**Volume per atom and minimum direct gap of crystals of space group Pm: calculated values**

This table collects volume per atom and minimum direct gap for 10 crystals of space group Pm, all obtained from r2SCAN calculations in GPAW 26.7.0.

| crystal | volume per atom (Å³) | minimum direct gap (eV) |
|---|---|---|
| Hf2SiSnO8 | 11.236 | 3.550 |
| MgZn3O4 | 11.787 | 1.635 |
| TaNbV2O10 | 15.114 | 1.610 |
| Si5Ge3 | 21.128 | 0.910 |
| Al4AsP3 | 21.158 | 2.150 |
| Si5Ge7 | 21.678 | 0.767 |
| Ga2In2AsP3 | 23.585 | 1.016 |
| Ga4Sb2AsP | 24.977 | 0.556 |
| In6As5P | 27.876 | 0.235 |
| Sn4Te2SeS | 30.251 | 1.020 |

Sorting by minimum direct gap shows a tendency: a larger minimum direct gap is usually paired with a smaller volume per atom. The tendency does not hold for Sn4Te2SeS and Si5Ge7. Although Sn4Te2SeS has the larger minimum direct gap, 1.020 eV against 0.767 eV, its volume per atom of 30.251 Å³ is larger than the 21.678 Å³ of Si5Ge7. The 3 crystals that contain oxygen have a mean volume per atom of 12.712 Å³. The others average 24.379 Å³. Sn4Te2SeS has the largest volume per atom in the table, 30.251 Å³, and Hf2SiSnO8 the smallest, 11.236 Å³.